On the net spin moments per atom of crystals of three elements

The following table gathers calculated net spin moments per atom for 7 crystals of three elements. The calculations were performed in the unnamed code at the PBE+U level. The column giving the mean atomic mass is derived from the formula, not from the calculations.

```
crystal                   net moment per atom (μB)  mean atomic mass (u)
YVO3 (cubic perovskite)                       0.40                    38
YFeO3 (cubic perovskite)                      0.98                    39
NbRuO4 (Cmmm)                                 0.16                    43
MnInO3 (P6_3/mmc)                             0.80                    44
GdNiSb (half-Heusler)                         2.33                   113
DyNiSb (half-Heusler)                         1.65                   114
ErNiSb (half-Heusler)                         1.00                   116
```

The mean atomic mass and the net spin moment per atom broadly rise together: where the one is higher, the other is usually larger as well. The tendency does not hold for ErNiSb and GdNiSb. Although the mean atomic mass of ErNiSb is higher (116 u as against 113 u), its net spin moment per atom of 1.00 μB is smaller than the 2.33 μB of GdNiSb. No crystal in the table exceeds GdNiSb in net spin moment per atom (2.33 μB), and none falls below NbRuO4 (0.16 μB). The 4 crystals that contain oxygen have a mean net spin moment per atom of 0.58 μB, the remainder one of 1.66 μB.